Calculated formation energy, volume per atom and density for 12 crystals that contain oxygen. Method MACE-MPA-0, program MACE.

```json
[
  {"crystal": "LaScO3", "structure": "Pmm2", "formation energy (eV/atom)": -3.391, "volume per atom (Å³)": 15.2, "density (g/cm³)": 5.061},
  {"crystal": "SrCaTi2O6", "structure": "I4mm", "formation energy (eV/atom)": -3.268, "volume per atom (Å³)": 12.2, "density (g/cm³)": 4.331},
  {"crystal": "Ba4MgZr5O15", "structure": "Cmmm", "formation energy (eV/atom)": -3.219, "volume per atom (Å³)": 15.1, "density (g/cm³)": 5.573},
  {"crystal": "HfGeO4", "structure": "P2_1/c", "formation energy (eV/atom)": -2.678, "volume per atom (Å³)": 11.1, "density (g/cm³)": 7.839},
  {"crystal": "ZrSi2GeO8", "structure": "I-42m", "formation energy (eV/atom)": -2.423, "volume per atom (Å³)": 10.3, "density (g/cm³)": 4.691},
  {"crystal": "BaSrCaMgSn2O8", "structure": "P3m1", "formation energy (eV/atom)": -2.337, "volume per atom (Å³)": 15.6, "density (g/cm³)": 4.989},
  {"crystal": "Si4Ge3CO16", "structure": "C2", "formation energy (eV/atom)": -2.253, "volume per atom (Å³)": 14.2, "density (g/cm³)": 2.917},
  {"crystal": "Ba4SnPbO8", "structure": "P2/m", "formation energy (eV/atom)": -2.204, "volume per atom (Å³)": 18.1, "density (g/cm³)": 6.557},
  {"crystal": "CsNa2BO3", "structure": "Pmmn", "formation energy (eV/atom)": -2.057, "volume per atom (Å³)": 15.2, "density (g/cm³)": 3.720},
  {"crystal": "Na2ZnO2", "structure": "P2_1/c", "formation energy (eV/atom)": -1.488, "volume per atom (Å³)": 13.7, "density (g/cm³)": 3.464},
  {"crystal": "Cu2HgSiO4", "structure": "Pmn2_1", "formation energy (eV/atom)": -1.295, "volume per atom (Å³)": 12.7, "density (g/cm³)": 6.866},
  {"crystal": "Zn4SO3", "structure": "P3m1", "formation energy (eV/atom)": -1.286, "volume per atom (Å³)": 14.1, "density (g/cm³)": 5.013}
]
```

Of all entries, Ba4SnPbO8 has the largest volume per atom and ZrSi2GeO8 the smallest (18.1 Å³ and 10.3 Å³). The table gives no clear link between formation energy and volume per atom. Averaged over the 3 crystals that contain barium, the volume per atom is 16.3 Å³. Over the rest it is 13.2 Å³.